Ionisation energy and minimum direct gap of films that contain selenium

This table gives 12 films that contain selenium with their ionisation energy and minimum direct gap, calculated in GPAW with HSE06@PBE. Geometries come from an earlier relaxation with LDA.

```
crystal          crystal structure    film  ionisation energy (eV)  minimum direct gap (eV)
Zn4SeS3(11-20)                P3m1   3.8 Å                   6.977                    4.221
Zn2SeS(11-20)                 P3m1   5.8 Å                   6.659                    3.609
Zn3SeS2(100)                  Imm2   7.6 Å                   6.645                    3.567
MgHgSe2(11-20)                P3m1   4.3 Å                   6.489                    3.034
ZnCdSe2(11-20)                P3m1   6.1 Å                   6.429                    2.928
Zn2TeSe(11-20)                P3m1   4.1 Å                   6.344                    3.685
Ag2Se(100)                    Cmcm   4.5 Å                   6.149                    2.808
GaTlSe2(100)                I4/mcm   7.8 Å                   6.112                    1.471
MgSnSeS(11-20)                 R3m   5.9 Å                   5.224                    2.614
Pb3TeSeS(11-20)               P3m1   4.3 Å                   5.067                    2.081
LiSbSe2(010)                    Cm  11.2 Å                   4.755                    0.467
K2Se(111)             antifluorite  17.2 Å                   4.019                    3.058
```

- Zn4SeS3(11-20) has the highest ionisation energy at 6.977 eV. K2Se(111) has the lowest ionisation energy at 4.019 eV.
- Crystals with a higher ionisation energy mostly have a larger minimum direct gap, with some exceptions.
- GaTlSe2(100) and K2Se(111) go against this: GaTlSe2(100) has the higher ionisation energy (6.112 eV against 4.019 eV) but the smaller minimum direct gap (1.471 eV against 3.058 eV).
- The 5 crystals that contain zinc have a mean ionisation energy of 6.611 eV, the rest 5.402 eV.